For 10 crystals that contain gallium, the band gaps were computed at the PBEsol level with SIESTA. The results are collected in the table. Prior to these calculations, all structures were relaxed using PBE. The mean atomic mass is not a result of the calculations but follows directly from the formula.

| crystal | band gap (eV) | mean atomic mass (u) |
|---|---|---|
| AlGaBi2 (P3m1) | 0.000 | 128.67 |
| GaCoAgSb (Pmn2_1) | 0.000 | 89.57 |
| Ga2TeSe (P4_2/mcm) | 0.000 | 86.50 |
| GaInSe3 (R-3c) | 0.000 | 84.29 |
| Ga3As2P (Imm2) | 0.649 | 65.00 |
| GaCo (CsCl type) | 0.000 | 64.33 |
| GaAlAs2 (Pmn2_1) | 0.945 | 61.64 |
| Ga5InN6 (R3) | 1.224 | 45.62 |
| Ga2O3 (C2/m) | 1.789 | 37.49 |
| VGaC2 (P3m1) | 0.423 | 36.17 |

The mean atomic mass is mostly lower where the band gap is larger. An exception is formed by GaAlAs2 and VGaC2: the band gap of GaAlAs2 (0.945 eV) is larger than that of VGaC2 (0.423 eV), yet its mean atomic mass (61.64 u) is higher than that of VGaC2 (36.17 u).